### Crystals of three elements: volume per atom, minimum optical phonon frequency and maximum zone-centre phonon frequency without LO shift

We calculated the volume per atom, minimum optical phonon frequency and maximum zone-centre phonon frequency without LO shift of 12 crystals of three elements with PET-OMAD-S, using UPET 0.3.1, and the results are listed below.

\begin{tabular}{lrrr}
\hline
crystal & volume per atom (Å³) & min. optical phonon at Γ (cm⁻¹) & max. phonon at Γ, no LO shift (cm⁻¹) \\
\hline
GeSn2N4 (Pm) & 14.7 & -143.2 & 823.41 \\
ZrSi3C4 (P3m1) & 11.7 & -73.0 & 881.10 \\
TiSnSe4 (Imma) & 23.9 & -28.2 & 272.59 \\
La2WS6 (R-3) & 22.6 & -28.0 & 367.36 \\
RbHgBr3 (cubic perovskite) & 33.4 & 19.2 & 154.88 \\
NaSnP (P6\_3mc) & 25.0 & 35.1 & 313.04 \\
ZrTi7Si8 (Pmmm) & 14.5 & 46.2 & 382.20 \\
Pt2RuTe6 (C2/m) & 24.1 & 48.2 & 198.00 \\
GaIn2As3 (Imm2) & 26.3 & 49.5 & 243.47 \\
Ag2HgSn (F-43m) & 20.0 & 67.8 & 99.32 \\
Sc2ZnPt (Heusler) & 17.4 & 74.2 & 244.57 \\
Sc2InN3 (Immm) & 11.6 & 143.2 & 542.85 \\
\hline
\end{tabular}

The largest volume per atom in the table belongs to RbHgBr3 (33.4 Å³). The smallest volume per atom belongs to Sc2InN3 (11.6 Å³). Crystals with a higher maximum zone-centre phonon frequency without LO shift tend to have a smaller volume per atom, though not in every case. An example that breaks the pattern: NaSnP (maximum zone-centre phonon frequency without LO shift 313.04 cm⁻¹, volume per atom 25.0 Å³) and Ag2HgSn (maximum zone-centre phonon frequency without LO shift 99.32 cm⁻¹, volume per atom 20.0 Å³). Although the maximum zone-centre phonon frequency without LO shift of NaSnP is higher, its volume per atom is larger. Compare GaIn2As3 and Sc2ZnPt. Their maximum zone-centre phonon frequency without LO shift is close (243.47 cm⁻¹ versus 244.57 cm⁻¹), while their volume per atom is not (26.3 Å³ versus 17.4 Å³).

Negative values in this phonon table are the usual way of writing imaginary frequencies. If you see one, the structure is not stable as it stands.